The volume per atom and density of 11 crystals of space group Cmcm in this table come from PET-OMat-S calculations in UPET.

```
crystal   volume per atom (Å³)  density (g/cm³)
CaSn                      30.8              4.3
CsFe2Se3                  28.6              4.7
Th3In5                    28.1              9.4
CaGe                      25.1              3.7
CaSi                      23.8              2.4
ZrPt                      19.3             12.3
FePd6Pt                   15.0             12.3
Co3SiGe                   12.0              7.7
MgTi2O5                   11.7              3.6
Fe2CoNi                   11.4              8.3
Li2FeO4                   10.9              2.9
```

Between the density and the volume per atom of these crystals no clear connection appears. Density follows from two numbers: mean atomic mass and volume per atom. Divide the first, in u, by the second, in Å³, and multiply by 1.6605 to obtain g/cm³. Averaged over the 3 crystals that contain calcium, the density is 3.5 g/cm³. The remaining crystals average 7.7 g/cm³. Going down the group, the density increases at every step: CaSi 2.4 g/cm³, CaGe 3.7 g/cm³, CaSn 4.3 g/cm³.